None of the numbers in this table were measured. They are the mean nearest-neighbour distance and surface energy of 7 films with (0001) faces, computed with EAM in LAMMPS.

| crystal | crystal structure | film | mean nearest-neighbour distance (Å) | surface energy (J/m²) |
|---|---|---|---|---|
| Cu9Au2Pt(0001) | P-3m1 | 12.8 Å | 2.5819 | 1.33 |
| Ru(0001) | hcp | 12.9 Å | 2.6572 | 3.03 |
| Ag3Au(0001) | P6_3/mmc | 7.2 Å | 2.8302 | 0.94 |
| Cu(0001) | hcp | 12.3 Å | 2.5453 | 1.51 |
| Al3Cu2(0001) | P-3m1 | 5.0 Å | 2.4539 | 1.00 |
| Al(0001) | P6_3/mmc | 7.0 Å | 2.8458 | 0.85 |
| MgAl2(0001) | CdI2 type | 14.3 Å | 2.9183 | 0.62 |

Of all the crystals in the table, Ru(0001) has the highest surface energy, at 3.03 J/m², and MgAl2(0001) has the lowest, at 0.62 J/m². The surface energy and the mean nearest-neighbour distance are broadly linked in an inverse way, in that crystals with a higher surface energy mostly show a smaller mean nearest-neighbour distance. The tendency does not hold everywhere. Compared with Al3Cu2(0001), Ru(0001) has a higher surface energy (3.03 J/m² against 1.00 J/m²) but a larger mean nearest-neighbour distance (2.6572 Å against 2.4539 Å).